I ran MACE-MPA-0 calculations in MACE 0.3.16 for 18 films that contain tungsten, and the table gives the surface energy and mean nearest-neighbour distance that came out of them.

| crystal | crystal structure | film | surface energy (J/m²) | mean nearest-neighbour distance (Å) |
|---|---|---|---|---|
| Ta2WSi6(001) | C222 | 19.6 Å | 2.1 | 2.57 |
| TaW(100) | Cmmm | 8.0 Å | 3.2 | 2.72 |
| NiWO4(010) | P2/c | 11.2 Å | 1.1 | 1.88 |
| WMo2Si6(001) | Immm | 9.6 Å | 2.7 | 2.55 |
| W2MoSi6(001) | C222 | 19.8 Å | 1.8 | 2.54 |
| NbWSi4(100) | Cmmm | 9.1 Å | 1.8 | 2.57 |
| TaW2(001) | Fmmm | 20.2 Å | 3.4 | 2.76 |
| WSiGe(010) | Cm | 6.9 Å | 1.5 | 2.59 |
| WMo3(100) | C2/m | 13.3 Å | 2.9 | 2.70 |
| W2Mo(010) | Cmmm | 14.3 Å | 3.7 | 2.71 |
| W5Mo2(100) | Fmmm | 4.7 Å | 3.9 | 2.64 |
| WMo(001) | Imma | 13.3 Å | 3.1 | 2.71 |
| VWN2(100) | Imm2 | 4.2 Å | 2.0 | 1.99 |
| BaWO4(001) | I4_1/a | 9.7 Å | 0.4 | 1.98 |
| TiTaWC3(11-20) | P3m1 | 7.7 Å | 2.7 | 2.10 |
| WMo2(10-10) | CdI2 type | 15.3 Å | 3.1 | 2.67 |
| WP2(100) | C2/m | 7.4 Å | 1.6 | 2.42 |
| Ta3WN4(100) | Imm2 | 5.8 Å | 2.3 | 2.07 |

Crystals with a higher surface energy mostly have a larger mean nearest-neighbour distance as well. TiTaWC3(11-20) and WSiGe(010) go against this: with 2.7 J/m² against 1.5 J/m², TiTaWC3(11-20) has the higher surface energy, while its mean nearest-neighbour distance (2.10 Å) is smaller than that of WSiGe(010) (2.59 Å). Of all the crystals here, TaW2(001) has the largest mean nearest-neighbour distance (2.76 Å), while NiWO4(010) has the smallest (1.88 Å).